Calculated defect formation energy and maximum shift of a host atom of helium interstitials

For 10 helium interstitials we calculated the defect formation energy and maximum shift of a host atom with PET-OMat-S, running UPET, and the results are summarised below.

```
crystal    crystal structure                             defect  defect formation energy (eV)  max. shift of a host atom (Å)
Sc2BC2                I4/mmm  He interstitial, cell of 26 atoms                           2.1                          0.205
TiNbAlC                P-6m2  He interstitial, cell of 33 atoms                           1.5                          0.122
Si5C                    P2/m  He interstitial, cell of 25 atoms                           1.1                          0.106
ZrHfCN                   R3m  He interstitial, cell of 29 atoms                           2.6                          0.106
InCuSe2                P-4m2  He interstitial, cell of 33 atoms                           0.6                          0.089
Cd2SeS                 I-42d  He interstitial, cell of 41 atoms                           0.5                          0.085
Si6Ge5C                   Cm  He interstitial, cell of 37 atoms                           1.1                          0.078
GeO2                   I-42d  He interstitial, cell of 25 atoms                           0.3                          0.045
Na2BrN                 P-6m2  He interstitial, cell of 33 atoms                           0.1                          0.043
AlGaIn6N8               P3m1  He interstitial, cell of 33 atoms                           1.0                          0.039
```

- The He interstitial in Sc2BC2 has the largest maximum shift of a host atom in the table (0.205 Å), and the He interstitial in AlGaIn6N8 the smallest maximum shift of a host atom (0.039 Å).
- On the whole, the defect formation energy is higher where the maximum shift of a host atom is larger.
- Not every pair fits. The He interstitial in InCuSe2 has a maximum shift of a host atom of 0.089 Å and the He interstitial in Si6Ge5C one of 0.078 Å, yet the defect formation energy of the He interstitial in InCuSe2 (0.6 eV) is lower than that of the He interstitial in Si6Ge5C (1.1 eV).
- Averaged over the 5 crystals that contain carbon, the maximum shift of a host atom is 0.123 Å. For the others it is 0.060 Å.

The energies are for neutral defects, taking the pure elements as the source and sink of atoms.